The table below lists the mean nearest-neighbour distance and work function of 16 films that contain tantalum, all of which were calculated with PBE in SIESTA.

| crystal | crystal structure | film | mean nearest-neighbour distance (Å) | work function (eV) |
|---|---|---|---|---|
| TiTaCoRu(110) | – | 9 Å, Co at the surface | 2.5674 | 3.716 |
| Ta2Al3Ru5(110) | – | 11 Å, Ta at the surface | 2.5951 | 4.551 |
| Ta6Ga2InC3(10-10) | – | 8 Å, In at the surface | 2.3260 | 3.779 |
| TiTaAlRu(110) | – | 9 Å, Al at the surface | 2.6815 | 4.190 |
| Ta3W2N5(10-10) | – | 8 Å, W at the surface | 2.0714 | 4.272 |
| TaNi2(110) | – | 11 Å, Ni at the surface | 2.5293 | 4.301 |
| TiTaRu2(110) | – | 9 Å, Ru at the surface | 2.6351 | 4.222 |
| TaWMo(100) | Fmm2 | 6.3 Å | 2.6056 | 3.334 |
| TaAl(010) | Cmmm | 10.5 Å | 2.7915 | 3.840 |
| ScTaZnPt(110) | – | 9 Å, Ta at the surface | 2.6732 | 4.021 |
| Ta2W3(110) | – | 11 Å, Ta at the surface | 2.7557 | 4.442 |
| TiTaNiRu(110) | – | 9 Å, Ni at the surface | 2.5543 | 3.538 |
| Ti4Ta5Ni6(110) | – | 11 Å, Ti at the surface | 2.5720 | 3.965 |
| TaN(10-10) | – | 8 Å, Ta at the surface | 2.0870 | 3.941 |
| TaVN2(100) | Imm2 | 7.1 Å | 2.0645 | 3.852 |
| Ta5Al4Ni6(110) | – | 11 Å, Al at the surface | 2.5344 | 4.022 |

The mean nearest-neighbour distance ranges from 2.0645 Å for TaVN2(100) up to 2.7915 Å for TaAl(010). Knowing the work function of a crystal in this table tells us little about its mean nearest-neighbour distance. The mean nearest-neighbour distance of Ta3W2N5(10-10) and of TaNi2(110) differs clearly (2.0714 Å and 2.5293 Å) even though their work function is nearly identical (4.272 eV and 4.301 eV).